The density, band gap and volume per atom given here for 10 crystals of space group P4/mmm were obtained by calculation, with r2SCAN+D3(BJ) as the method and VASP as the code. No calculation is needed for the mean atomic mass, since it follows from the formula alone.

| crystal | mean atomic mass (u) | density (g/cm³) | band gap (eV) | volume per atom (Å³) |
|---|---|---|---|---|
| InAlN2 | 42 | 6.626 | 1.95 | 10.6 |
| Li2MgCuF6 | 22 | 3.075 | 0.00 | 11.6 |
| Li2MgZnF6 | 22 | 3.050 | 4.12 | 11.8 |
| Li2MgCdF6 | 26 | 3.098 | 2.87 | 14.2 |
| GaInS2 | 62 | 5.192 | 0.00 | 19.9 |
| HgSnF6 | 54 | 4.471 | 0.00 | 20.1 |
| PbP | 119 | 8.068 | 0.00 | 24.5 |
| SrMgSe2 | 67 | 4.327 | 1.60 | 25.9 |
| Rb2CaH2Cl2 | 41 | 2.388 | 4.19 | 28.2 |
| Te | 128 | 6.679 | 0.00 | 31.7 |

A similar density, 6.626 g/cm³ for InAlN2 and 6.679 g/cm³ for Te, does not lead to a similar band gap here: the values are 1.95 eV and 0.00 eV. As a broad tendency, the crystals with a higher density are the ones with a smaller band gap, though not in every case. The comparison between InAlN2 and Li2MgCuF6 departs from this pattern, since InAlN2 has the higher density, 6.626 g/cm³ against 3.075 g/cm³, while its band gap is larger, 1.95 eV against 0.00 eV.